# Calculated elastic constant C33 and lattice parameter a of crystals of space group R3

Listed below are 10 crystals of space group R3, each with its elastic constant C33 and lattice parameter a, all calculated with SevenNet-l3i5+D3(BJ) as implemented in SevenNet.

| crystal | C33 (GPa) | a (Å) |
|---|---|---|
| CdGeCl6 | 16.50 | 6.3705 |
| La5ScO9 | 96.48 | 6.6610 |
| Na2TaNbO6 | 186.88 | 5.5187 |
| LaY2AlO6 | 215.15 | 5.7202 |
| Sc3InO6 | 226.01 | 5.3948 |
| Zn2GeSnO6 | 263.90 | 5.1950 |
| HfZn2GeO6 | 266.08 | 5.1803 |
| Mg4Ti2SiGeO12 | 275.99 | 4.9886 |
| Zn2SiSnO6 | 284.38 | 5.1072 |
| YAl3O6 | 293.50 | 5.0354 |

As a rule, though with some exceptions, the crystals with a higher elastic constant C33 are those with a smaller lattice parameter a. One departure concerns La5ScO9 and CdGeCl6. With an elastic constant C33 of 96.48 GPa, La5ScO9 exceeds CdGeCl6 (16.50 GPa), while its lattice parameter a, at 6.6610 Å, is larger than that of CdGeCl6, at 6.3705 Å.

A mean elastic constant C33 of 271.45 GPa is found for the 3 crystals that contain zinc, as against 187.22 GPa for the rest of the table. The elastic constant C33 ranges from 16.50 GPa for CdGeCl6 to 293.50 GPa for YAl3O6.